## Crystals of three elements: calculated band gaps

Using the unnamed code at the r2SCAN+SOC level, I obtained the band gaps for 15 crystals of three elements, as tabulated below. Before these calculations, I relaxed the crystal structures with a different method, r2SCAN+D3(BJ). The column of mean atomic masses reflects only the composition given by each formula, not the calculations.

| crystal | structure | band gap (eV) | mean atomic mass (u) |
|---|---|---|---|
| Pt3Te5Se | R3 | 0.00 | 144.7 |
| Hf2Te3S | C2/m | 0.00 | 128.6 |
| Zr2Te3Se | P-3m1 | 0.00 | 107.4 |
| Zr3TiTe8 | R-3m | 0.00 | 111.9 |
| ScGaTe3 | P3m1 | 0.00 | 99.5 |
| Ta3NbS8 | P-3m1 | 0.00 | 74.4 |
| Ti3Te5Se | R3 | 0.00 | 95.6 |
| GeSeS | P2/m | 0.18 | 61.2 |
| Zn2In2S5 | R3m | 0.38 | 57.9 |
| ScInTe3 | P3m1 | 0.43 | 108.5 |
| ScSbTe3 | P3m1 | 0.80 | 109.9 |
| SiSeS | P2/m | 0.86 | 46.4 |
| CaH6C2 | P2_1/c | 3.66 | 7.8 |
| CdH6C2 | P2_1/c | 4.12 | 15.8 |
| MgH6C2 | P2_1/c | 4.14 | 6.0 |

The mean band gap is 3.97 eV for the 3 crystals that contain carbon and 0.22 eV for those that do not. Crystals with a larger band gap tend to have a lower mean atomic mass. Compare ScSbTe3 and Ta3NbS8. The band gap of ScSbTe3 is larger (0.80 eV against 0.00 eV), but its mean atomic mass is higher (109.9 u against 74.4 u), contrary to the tendency.